This table records the volume per atom and degree of spin polarisation near the Fermi level calculated for 14 crystals of four elements. The unnamed code was used with rVV10 throughout.

| crystal | volume per atom (Å³) | degree of spin polarisation (%) |
|---|---|---|
| FePtH4O4 (P2/m) | 9.074 | 19.41 |
| Ca2CuOsO6 (Fm-3m) | 12.156 | 36.41 |
| Ca2AgOsO6 (Fm-3m) | 13.891 | 65.49 |
| CdCu2SnO4 (P4mm) | 14.570 | 8.97 |
| HfCuGe2O5 (P3m1) | 14.954 | 16.93 |
| KCa2OsO6 (Fm-3m) | 15.082 | 25.58 |
| VFeSe2S2 (P-6m2) | 18.562 | 27.61 |
| NbFeSe2S2 (P-6m2) | 19.745 | 16.60 |
| TaFeSe2S2 (P-6m2) | 19.792 | 13.24 |
| VPtSnS6 (Cm) | 20.420 | 83.03 |
| FeSbSe2S2 (P-6m2) | 21.815 | 30.73 |
| WMoSb2Cl2 (P-6m2) | 22.022 | 19.34 |
| WMoBi2Cl2 (P-6m2) | 23.235 | 20.81 |
| Mn2SbPSe6 (R3) | 24.281 | 84.74 |

No clear relation between the degree of spin polarisation near the Fermi level and the volume per atom was seen in this table. A pair with nearly equal degree of spin polarisation near the Fermi level was FePtH4O4, at 19.41 %, and WMoSb2Cl2, at 19.34 %. The volume per atom was 9.074 Å³ for the first and 22.022 Å³ for the second.